### Table of mean nearest-neighbour distance and basal-plane phonon-limited resistivity at 300 K for crystals of space group P3m1

For 9 crystals of space group P3m1, the mean nearest-neighbour distance and basal-plane phonon-limited resistivity at 300 K were computed with r2SCAN using the unnamed code, and the results are collected in the following table.

```
crystal	mean nearest-neighbour distance (Å)	basal-plane phonon-limited resistivity at 300 K (μΩ cm)
HfTiCN	2.20	44
ZrNb3Al2C2	2.37	23
Al3NiPt	2.47	5
WMoSiC	2.29	32
ZrHfNb2N4	2.22	76
Nb2V2CN3	2.12	46
In3NiCu	2.63	6
ZrTaNb2N4	2.21	27
AlAg	2.75	9
```

The basal-plane phonon-limited resistivities at 300 K range from 5 μΩ cm for Al3NiPt to 76 μΩ cm for ZrHfNb2N4. In general, the mean nearest-neighbour distance is smaller where the basal-plane phonon-limited resistivity at 300 K is higher.

A counterexample is ZrHfNb2N4, whose basal-plane phonon-limited resistivity at 300 K (76 μΩ cm) is higher than that of HfTiCN (44 μΩ cm) but whose mean nearest-neighbour distance (2.22 Å) is larger than the value for HfTiCN (2.20 Å). The mean basal-plane phonon-limited resistivity at 300 K is 48 μΩ cm among the 4 crystals that contain nitrogen and 15 μΩ cm among those that do not.